### Crystals of space group Pmm2 that contain tellurium: lattice parameter c and minimum optical phonon frequency

Here we have 8 crystals of space group Pmm2 that contain tellurium, and for each one the lattice parameter c and minimum optical phonon frequency were calculated with LDA, using SIESTA 5.4.2.

```json
[
  {"crystal": "MgMnTeSe", "c (Å)": 5.989, "min. optical phonon at Γ (cm⁻¹)": 52.1},
  {"crystal": "MgHgTeSe", "c (Å)": 6.094, "min. optical phonon at Γ (cm⁻¹)": 24.9},
  {"crystal": "WMo3Te8", "c (Å)": 6.064, "min. optical phonon at Γ (cm⁻¹)": 29.9},
  {"crystal": "MgCdTeSe", "c (Å)": 6.147, "min. optical phonon at Γ (cm⁻¹)": 43.2},
  {"crystal": "ZnHgTeSe", "c (Å)": 6.117, "min. optical phonon at Γ (cm⁻¹)": 27.1},
  {"crystal": "CdHgTeSe", "c (Å)": 6.253, "min. optical phonon at Γ (cm⁻¹)": 22.9},
  {"crystal": "MgZnTeSe", "c (Å)": 6.026, "min. optical phonon at Γ (cm⁻¹)": 52.5},
  {"crystal": "PdPtTeSe", "c (Å)": 6.739, "min. optical phonon at Γ (cm⁻¹)": 75.4}
]
```

In this table the minimum optical phonon frequency and the lattice parameter c don't show any clear relation to each other.